### Calculated volume per atom, formation energy and density of crystals that contain barium

The volume per atom, formation energy and density shown below were not measured but calculated, with PBE in VASP, for 6 crystals that contain barium.

| crystal | volume per atom (Å³) | formation energy (eV/atom) | density (g/cm³) |
|---|---|---|---|
| BaSb2 (C2/m) | 37.36 | -0.66 | 5.6 |
| Ba5Ge3H (I4/mcm) | 33.82 | -0.53 | 4.9 |
| BaRuBi2 (I4/mmm) | 31.42 | -0.28 | 8.7 |
| Ba2TaBiO6 (I4/m) | 16.24 | -2.54 | 7.8 |
| Ba3ZrTi2O9 (Amm2) | 13.99 | -3.15 | 5.9 |
| Ba3HfTi2O9 (P-3m1) | 13.56 | -3.21 | 6.8 |

Reading down the column, we find that the volume per atom is largest for BaSb2, at 37.36 Å³, and smallest for Ba3HfTi2O9, at 13.56 Å³. As a rule of thumb for this table, a larger volume per atom mostly comes with a higher formation energy, even if not every pair of crystals follows it. An exception can be found in BaSb2 and BaRuBi2. With 37.36 Å³, BaSb2 has a larger volume per atom than BaRuBi2 with 31.42 Å³, yet its formation energy (-0.66 eV/atom) is lower than the formation energy of BaRuBi2 (-0.28 eV/atom). As a rule, volumes from PBE are slightly larger than measured values, so the densities are a little too low.